## Table of bulk modulus, shear modulus and mean nearest-neighbour distance: crystals that contain cadmium

Calculations with Stillinger-Weber in LAMMPS 22 Jul 2025 give the bulk modulus, shear modulus and mean nearest-neighbour distance of the 9 crystals that contain cadmium collected in the table.

```
crystal	structure	bulk modulus (GPa)	shear modulus (GPa)	mean nearest-neighbour distance (Å)
Zn7CdTe4Se2S2	Pm	78.28	32	2.505
Zn3Cd5SeS7	P3m1	72.43	38	2.440
Zn2Cd3Se3S2	Cm	65.11	35	2.454
Zn5CdSe6	P3m1	62.57	29	2.462
Cd3SeS2	Imm2	58.45	38	2.542
Zn2Cd4Te3Se3	Cm	55.27	27	2.577
Cd4Te2SeS	P3m1	48.18	25	2.647
ZnCd6Te6S	Cm	46.27	22	2.685
ZnCd3HgTe5	P1	44.52	19	2.740
```

There is a tendency for mean nearest-neighbour distance and bulk modulus to run in opposite directions: a larger mean nearest-neighbour distance generally comes with a lower bulk modulus. An exception is Zn7CdTe4Se2S2: its mean nearest-neighbour distance is larger than that of Zn2Cd3Se3S2 (2.505 Å against 2.454 Å), yet its bulk modulus is higher (78.28 GPa against 65.11 GPa). The mean bulk modulus is 54.50 GPa for the 5 crystals that contain tellurium and 64.64 GPa for the rest of the table.